### Crystals that contain sulfur, with computed effective hole mass, band gap and effective electron mass

The following values of effective hole mass, band gap and effective electron mass were computed for 6 crystals that contain sulfur. All calculations were performed with revTPSS in VASP. All structures used here had been relaxed beforehand, with HSE06.

```
crystal          hole mass (mₑ)  band gap (eV)  electron mass (mₑ)
ScCuS2 (R-3m)               0.5            1.3                 0.7
GaCuS2 (R-3m)               0.6            0.7                 0.3
MgGeS3 (R-3)                0.7            1.1                 0.5
AlCuS2 (R-3m)               0.7            1.6                 0.4
YCuS2 (R-3m)                0.6            1.9                 0.6
Cd4TeSeS2 (I-4)             0.2            0.9                 0.1
```

At one end of the range lies ScCuS2, whose effective electron mass of 0.7 mₑ is the largest in the table. At the other end lies Cd4TeSeS2, with 0.1 mₑ. The effective electron mass and the band gap are seen to rise together in most cases, so that crystals with a larger effective electron mass tend to show a larger band gap. An exception to this is found in ScCuS2 and AlCuS2. The effective electron mass of ScCuS2 is larger (0.7 mₑ against 0.4 mₑ), yet its band gap is smaller, at 1.3 eV compared with 1.6 eV.